### Crystals of space group Cmc2_1 that contain phosphorus: lattice parameter c, minimum direct gap and mean nearest-neighbour distance

Table below has 7 crystals of space group Cmc2_1 that contain phosphorus. Columns: lattice parameter c, minimum direct gap and mean nearest-neighbour distance. All values calculated with PBE in VASP.

| crystal | c (Å) | minimum direct gap (eV) | mean nearest-neighbour distance (Å) |
|---|---|---|---|
| AlGa2P3 | 6.391 | 1.621 | 2.38 |
| Al2InP3 | 6.542 | 1.877 | 2.41 |
| Al3PN2 | 5.372 | 2.610 | 1.99 |
| Ga2InP3 | 6.564 | 1.030 | 2.41 |
| Si2P2O | 5.905 | 1.758 | 1.90 |
| GaB2P3 | 5.656 | 0.495 | 2.03 |
| GaIn2P3 | 6.719 | 0.807 | 2.45 |

Crystals with a larger lattice parameter c mostly have a larger mean nearest-neighbour distance too. Not without exceptions. One case that does not fit: Si2P2O against Al3PN2. The lattice parameter c of Si2P2O is larger (5.905 Å against 5.372 Å). Its mean nearest-neighbour distance is smaller (1.90 Å against 1.99 Å). GaIn2P3 has the largest mean nearest-neighbour distance in the table, 2.45 Å. Si2P2O has the smallest, 1.90 Å.